Each of the 7 crystals of space group P-43m in the table has its lattice parameter a and band gap from a calculation with PBE+D2, run in Quantum ESPRESSO.

```
crystal  a (Å)  band gap (eV)
AlIn3N4   4.85            0.5
Al4As3P   5.59            1.3
Si4Ge3C   5.22            0.0
Si5Ge3    5.49            0.5
Al3InN4   4.55            2.5
Si4GeC3   4.65            0.0
Li7AgO4   4.79            2.6
```

The largest lattice parameter a belongs to Al4As3P (5.59 Å), the smallest lattice parameter a to Al3InN4 (4.55 Å). No clear connection between the band gap and the lattice parameter a appears among these crystals.